Table of minimum direct gaps for crystals that contain yttrium

This table gives calculated minimum direct gaps for 17 crystals that contain yttrium. The method is PBE, and the program is Quantum ESPRESSO. The structures used here come from an earlier relaxation with PBEsol. Mean atomic masses are given by the formula of each crystal and are not results of the calculations.

| crystal | minimum direct gap (eV) | mean atomic mass (u) |
|---|---|---|
| CsYF4 (R-3m) | 7.3 | 50 |
| Y2Hf2O7 (C2/m) | 4.7 | 59 |
| LaY3O6 (Cm) | 4.3 | 50 |
| LaYSc2O6 (R3) | 4.2 | 41 |
| YScO3 (P3m1) | 4.1 | 36 |
| LaYAl2O6 (P4/mmm) | 3.6 | 38 |
| Y5ScTa2O14 (C2/m) | 3.5 | 49 |
| YTaO4 (P2_1) | 3.4 | 56 |
| YScAl2O6 (P2_1/c) | 3.4 | 28 |
| LiYS2 (R-3m) | 2.9 | 40 |
| KYSe2 (R-3m) | 2.7 | 71 |
| Y2ZrPbO6 (R32) | 2.0 | 57 |
| Y2GaN3 (Cm) | 1.8 | 48 |
| YAlSe3 (R32) | 1.2 | 71 |
| YCu3Se3 (R-3) | 1.0 | 74 |
| YGa4N5 (R-3m) | 0.8 | 44 |
| YScAl2N4 (P4mm) | 0.2 | 30 |

CsYF4 has the largest minimum direct gap in the table, 7.3 eV, and YScAl2N4 has the smallest, at 0.2 eV. The mean atomic mass does not follow the minimum direct gap in any clear way within this set. A mean minimum direct gap of 0.9 eV holds for the 3 crystals that contain nitrogen, against 3.5 eV for the rest.